The following table summarises the density of states near the Fermi level and distance to the site's neighbours obtained so far for 8 point defects in crystals that contain molybdenum. Every value comes from a calculation with rev-vdW-DF2, run in VASP.

| crystal | crystal structure | defect | DOS within 0.4 eV of the Fermi level (states/eV per atom) | mean distance to neighbours (Å) |
|---|---|---|---|---|
| TiMoTe2Se2 | P3m1 | 12.5% I | 0.609 | 2.7566 |
| TaMoSe3S | P3m1 | As-doped, cell of 24 atoms | 0.467 | 2.5572 |
| TaMoS4 | P-6m2 | Cl-doped, cell of 24 atoms | 0.463 | 2.4966 |
| Mo2Te3Se | Pm | 8.33% Bi | 0.408 | 2.8640 |
| TaMoSeS3 | P3m1 | Bi-doped, cell of 24 atoms | 0.301 | 3.0484 |
| W3MoTe8 | Pm | 6.25% Br | 0.287 | 2.7925 |
| W3MoTe6S2 | Pm | 16.7% Cl | 0.284 | 2.6731 |
| TiMo3S8 | P-6m2 | 16.7% Nb | 0.239 | 2.4552 |

Among these crystals, TiMoTe2Se2 with 12.5% I has the highest density of states near the Fermi level, at 0.609 states/eV per atom, while TiMo3S8 with 16.7% Nb has the lowest, at 0.239 states/eV per atom. No consistent trend links the distance to the site's neighbours to the density of states near the Fermi level across these crystals. For the rest of the table the mean density of states near the Fermi level is 0.318 states/eV per atom, whereas for the 4 crystals that contain selenium it is 0.446 states/eV per atom.